The table lists Fermi velocity and density of states near the Fermi level for 8 crystals of two elements, calculated with r2SCAN in GPAW. Geometry came from a prior rev-vdW-DF2 relaxation. Unlike the other columns, mean atomic mass is fixed by the formula.

```
crystal             mean atomic mass (u)  mean Fermi velocity (×10⁵ m/s)  DOS within 0.2 eV of the Fermi level (states/eV per atom)
NiSe (P4/nmm)                       68.8                             3.0                                                      1.128
CuO (wurtzite)                      39.8                             2.3                                                      1.121
GaTe (zinc blende)                  98.7                             4.3                                                      0.846
NiSe (NiAs type)                    68.8                             4.1                                                      0.629
CuO (P4/nmm)                        39.8                             5.1                                                      0.463
CoTe2 (CdI2 type)                  104.7                             6.2                                                      0.452
TaC (R3m)                           96.5                             3.2                                                      0.324
BN (WC type)                        12.4                             9.1                                                      0.207
```

In most pairs of crystals, the one with the higher density of states near the Fermi level has the lower Fermi velocity. GaTe and TaC go against this tendency. GaTe has the higher density of states near the Fermi level (0.846 states/eV per atom against 0.324 states/eV per atom), yet its Fermi velocity is higher: 4.3 ×10⁵ m/s against 3.2 ×10⁵ m/s. NiSe (P4/nmm) has the highest density of states near the Fermi level, 1.128 states/eV per atom. BN has the lowest, 0.207 states/eV per atom.